Consider the following 6 crystals of space group P2_12_12_1 that contain oxygen. Their maximum zone-centre phonon frequency without LO shift and lattice parameter c were calculated using the unnamed code at the PBEsol level, and the results are given in the table.

| crystal | max. phonon at Γ, no LO shift (cm⁻¹) | c (Å) |
|---|---|---|
| Rb2PbO2 | 517.4 | 11.24 |
| SeO2 | 926.0 | 7.93 |
| Na2GeO2 | 671.6 | 9.30 |
| TeO2 | 776.1 | 8.57 |
| Li2PbO2 | 575.6 | 8.50 |
| Na2PbO2 | 528.6 | 9.82 |

Of all the crystals listed, SeO2 has the highest maximum zone-centre phonon frequency without LO shift (926.0 cm⁻¹) and Rb2PbO2 the lowest (517.4 cm⁻¹). Crystals with a larger lattice parameter c tend, on the whole, to have a lower maximum zone-centre phonon frequency without LO shift. This does not hold for every pair. Although the lattice parameter c of Na2GeO2 (9.30 Å) is larger than that of Li2PbO2 (8.50 Å), the maximum zone-centre phonon frequency without LO shift of Na2GeO2 is higher: 671.6 cm⁻¹ against 575.6 cm⁻¹. The lattice parameter c hardly distinguishes TeO2 (8.57 Å) from Li2PbO2 (8.50 Å), yet their maximum zone-centre phonon frequencies without LO shift differ markedly, at 776.1 cm⁻¹ and 575.6 cm⁻¹. Splitting the table, the mean maximum zone-centre phonon frequency without LO shift is 540.5 cm⁻¹ for the 3 crystals that contain lead and 791.2 cm⁻¹ for the remaining ones.